## Calculated density of states near the Fermi level and mean nearest-neighbour distance: crystals that contain magnesium

In GPAW, we ran rSCAN calculations on 12 crystals that contain magnesium. The table holds the resulting density of states near the Fermi level and mean nearest-neighbour distance.

```
crystal       structure  DOS within 0.2 eV of the Fermi level (states/eV per atom)  mean nearest-neighbour distance (Å)
Mg2Cu2AsP         P-6m2                                                      0.078                               2.4969
MgAg          CsCl type                                                      0.277                               2.8642
Mg2Pt      antifluorite                                                      0.277                               2.7005
Mg2CuGe           F-43m                                                      0.405                               2.8085
YMg3              Fm-3m                                                      0.428                               3.1654
Mg2AgGe           F-43m                                                      0.451                               2.9152
LaMg3             Fm-3m                                                      0.457                               3.2491
Mg2AuGe           F-43m                                                      0.490                               2.8937
CaMg3             Fm-3m                                                      0.536                               3.2355
SrMg3             Fm-3m                                                      0.604                               3.3321
LaMg          CsCl type                                                      1.023                               3.4483
YMg           CsCl type                                                      1.135                               3.3009
```

The density of states near the Fermi level and the mean nearest-neighbour distance tend to move together in this table, although not every pair of crystals follows the pattern. Mg2AuGe and YMg3 go against this tendency. The density of states near the Fermi level is 0.490 states/eV per atom for Mg2AuGe and 0.428 states/eV per atom for YMg3, so it is higher for Mg2AuGe, but the mean nearest-neighbour distance of Mg2AuGe is smaller: 2.8937 Å compared with 3.1654 Å.